Below are change in volume per atom, substitution energy and density of states near the Fermi level for 8 bismuth-doped crystals. These are calculated values, obtained with r2SCAN in VASP.

```
crystal    crystal structure                      defect  change in volume (%)  substitution energy (eV)  DOS within 0.4 eV of the Fermi level (states/eV per atom)
TaNb2CN2                P3m1  Bi-doped, cell of 24 atoms                  3.67                       7.2                                                        0.4
Al                       fcc  Bi-doped, cell of 36 atoms                  3.34                       2.1                                                        0.4
ZrTi2N3                P-3m1  Bi-doped, cell of 24 atoms                  3.34                       8.2                                                        0.4
LiMgSb          half-Heusler  Bi-doped, cell of 24 atoms                  0.93                       0.4                                                        0.2
BaLaAuSi3               Amm2  Bi-doped, cell of 24 atoms                  3.41                       0.1                                                        0.4
ZrHfN2                 P-3m1  Bi-doped, cell of 32 atoms                  2.57                       7.4                                                        0.2
ZrC                rock salt  Bi-doped, cell of 32 atoms                  1.78                       7.8                                                        0.2
SrAg4Sb2                R-3m  Bi-doped, cell of 28 atoms                  0.59                       0.4                                                        0.1
```

In most cases, the crystal with the larger change in volume per atom also has the higher density of states near the Fermi level. Mean change in volume per atom: 3.19 % for the 3 crystals that contain nitrogen, 2.01 % for the rest.

All defects are neutral, and their energies refer to atoms exchanged with the pure elements.